Calculations with MACE-MPA-0 in MACE 0.3.16 supply the density and mean nearest-neighbour distance of 11 crystals that contain indium, and these values make up the table below. The mean atomic mass requires no calculation of the kind described above, since it is fixed by the formula.

<table>
<tr><th>crystal</th><th>density (g/cm³)</th><th>mean nearest-neighbour distance (Å)</th><th>mean atomic mass (u)</th></tr>
<tr><td>TiIn (WC type)</td><td>6.730</td><td>3.00</td><td>81.34</td></tr>
<tr><td>In4BiSb3 (P-43m)</td><td>5.815</td><td>2.88</td><td>129.19</td></tr>
<tr><td>In3NiPd (P3m1)</td><td>8.697</td><td>2.72</td><td>101.91</td></tr>
<tr><td>InCu3Ag2Sn2 (Pm)</td><td>8.390</td><td>2.70</td><td>94.83</td></tr>
<tr><td>InPt2As (Pmn2_1)</td><td>13.038</td><td>2.61</td><td>144.98</td></tr>
<tr><td>AlIn2BSb4 (Pm)</td><td>5.236</td><td>2.55</td><td>94.31</td></tr>
<tr><td>Ga2InAs3 (R3)</td><td>5.134</td><td>2.52</td><td>79.84</td></tr>
<tr><td>Lu3InN4 (C2/m)</td><td>11.100</td><td>2.34</td><td>86.97</td></tr>
<tr><td>ScInO3 (P3m1)</td><td>5.653</td><td>2.14</td><td>41.55</td></tr>
<tr><td>Al3In3P2N4 (P3m1)</td><td>4.691</td><td>2.11</td><td>45.28</td></tr>
<tr><td>GaIn3N4 (P3m1)</td><td>6.478</td><td>2.10</td><td>58.78</td></tr>
</table>

The largest mean nearest-neighbour distance in the table belongs to TiIn (3.00 Å), the smallest to GaIn3N4 (2.10 Å). In most cases, the crystals whose mean atomic mass is higher are also those whose mean nearest-neighbour distance is larger. One exception is InPt2As. Its mean atomic mass of 144.98 u exceeds the 81.34 u of TiIn, while its mean nearest-neighbour distance, at 2.61 Å, is smaller than that of TiIn, at 3.00 Å.